The table lists elastic constant C12, longitudinal speed of sound, shear modulus and maximum zone-centre phonon frequency without LO shift for 11 crystals that contain sodium, all calculated with PET-OMat-S in UPET.

| crystal | C12 (GPa) | longitudinal speed of sound (km/s) | shear modulus (GPa) | max. phonon at Γ, no LO shift (cm⁻¹) |
|---|---|---|---|---|
| NaNbSO2 (P4/mmm) | 64 | 7.80 | 74 | 420 |
| NaSi5 (P-42_1m) | 57 | 7.29 | 46 | 506 |
| NaLi2LaP2 (P-3m1) | 26 | 5.52 | 41 | 387 |
| NaZnP (half-Heusler) | 20 | 4.47 | 16 | 279 |
| Na6SeS2 (I4/mmm) | 14 | 4.55 | 15 | 248 |
| NaEuInHg (P4/nmm) | 9 | 2.39 | 12 | 152 |
| KNa2P (Heusler) | 15 | 4.32 | 12 | 161 |
| Na3AuCl4 (I4/mmm) | 21 | 3.39 | 10 | 194 |
| Na5Sr2Bi3 (I4/mmm) | 13 | 2.70 | 10 | 153 |
| Na4SrSe2I2 (P4/mmm) | 15 | 2.87 | 6 | 245 |
| NaLi6Sc (R-3m) | 14 | 4.50 | 4 | 318 |

The maximum zone-centre phonon frequency without LO shift and the longitudinal speed of sound tend to rise together: a crystal whose maximum zone-centre phonon frequency without LO shift is higher usually has a higher longitudinal speed of sound. Compare Na4SrSe2I2 with KNa2P: Na4SrSe2I2 has the higher maximum zone-centre phonon frequency without LO shift, 245 cm⁻¹ against 161 cm⁻¹, and still its longitudinal speed of sound (2.87 km/s) is lower than that of KNa2P (4.32 km/s). With 506 cm⁻¹, NaSi5 has the highest maximum zone-centre phonon frequency without LO shift in the table, while NaEuInHg has the lowest, 152 cm⁻¹.